The table below gives the maximum shift of a host atom and density of states near the Fermi level of 10 point defects in crystals that contain arsenic, calculated with PBE in the unnamed code.

```
crystal     crystal structure                                                      defect  max. shift of a host atom (Å)  DOS within 0.4 eV of the Fermi level (states/eV per atom)
GaB6As                     C2                           As interstitial, cell of 33 atoms                            2.0                                                       0.15
LaAs                rock salt                                La vacancy, cell of 31 atoms                            0.1                                                       0.38
Al5GaAs6                 C2/m                           As interstitial, cell of 37 atoms                            2.0                                                       0.22
Sc2Ta2GaAs               F222                         Ga-on-As antisite, cell of 36 atoms                            0.1                                                       0.56
Ta2AsP                   Imm2                           Li interstitial, cell of 37 atoms                            0.2                                                       0.21
AlGaAsN                  P3m1                            H interstitial, cell of 37 atoms                            0.8                                                       0.15
TaNb3AsP3                Pmm2  Ta-on-Nb antisite (next to 2 As and 4 P), cell of 32 atoms                            0.0                                                       0.25
Nb4AsP3                    C2           As-on-Nb antisite (site 2 of 3), cell of 32 atoms                            0.1                                                       0.38
ScBAs2                     Cm                            O interstitial, cell of 37 atoms                            0.7                                                       0.25
CuAsS                    Pnma                           As interstitial, cell of 25 atoms                            0.8                                                       0.16
```

As a rule, the maximum shift of a host atom is smaller where the density of states near the Fermi level is higher, though the trend is not strict. For the La vacancy in LaAs and the Ta-on-Nb antisite in TaNb3AsP3, the relation is reversed. The density of states near the Fermi level of the La vacancy in LaAs is higher (0.38 states/eV per atom against 0.25 states/eV per atom), but its maximum shift of a host atom is larger (0.1 Å against 0.0 Å).